## Computed band gaps of crystals that contain oxygen

I ran HSEsol calculations in VASP 6.6.1 for 11 crystals that contain oxygen, and the table gives the band gaps that came out of them. The crystal structures used here had already been relaxed with PBEsol. Unlike the other columns, the mean atomic mass follows from the formula alone.

```
crystal	band gap (eV)	mean atomic mass (u)
SnSO (P2_13)	0.9	55.59
Al3GaO6 (R3)	6.6	24.67
BaSrTiSnO6 (Pmm2)	4.3	48.75
Sr2SO (P4/mmm)	3.3	55.82
BaTiO3 (Amm2)	3.5	46.64
Ba2ScNbO6 (P4/mmm)	1.6	50.85
In2O (Pn-3m)	0.0	81.88
AlIn2Cu3O6 (P-3m1)	1.8	45.27
LaScO3 (P-3m1)	4.6	46.37
Y3BiSeSO4 (Amm2)	2.9	65.07
Al2O3 (R3m)	5.9	20.39
```

On the whole, the mean atomic mass is lower where the band gap is larger, though not in every case. BaSrTiSnO6 and AlIn2Cu3O6 go against this: with 4.3 eV against 1.8 eV, BaSrTiSnO6 has the larger band gap, while its mean atomic mass (48.75 u) is higher than that of AlIn2Cu3O6 (45.27 u). The 3 crystals that contain aluminium have a mean band gap of 4.8 eV, the others one of 2.6 eV. The band gap ranges from 0.0 eV for In2O to 6.6 eV for Al3GaO6.